For 6 films with (10-10) faces, the table gives the minimum direct gap, electron affinity and ionisation energy as calculated with PW91 using VASP 6.6.1. The crystal structures were relaxed with PBE beforehand.

```
crystal         crystal structure              film  minimum direct gap (eV)  electron affinity (eV)  ionisation energy (eV)
SiC(10-10)                 P6_3mc  10.7 Å, H-capped                     2.59                   2.456                   5.050
AlN(10-10)               wurtzite             5.4 Å                     2.60                   3.224                   5.721
SiGe3(10-10)               P6_3mc   3.5 Å, H-capped                     1.64                   3.341                   4.966
PbS(10-10)                 P6_3mc             7.1 Å                     0.91                   4.164                   5.077
GaIn5P6(10-10)               P31m            18.7 Å                     0.96                   4.203                   5.164
Pb4SeS3(10-10)               R-3m             6.2 Å                     0.34                   4.354                   4.651
```

AlN(10-10) has the largest minimum direct gap in the table (2.60 eV). The smallest belongs to Pb4SeS3(10-10) (0.34 eV). As a rule, the minimum direct gap is smaller where the electron affinity is larger, with some exceptions. One exception is AlN(10-10). It has a larger electron affinity than SiC(10-10), 3.224 eV against 2.456 eV, but a larger minimum direct gap, 2.60 eV against 2.59 eV.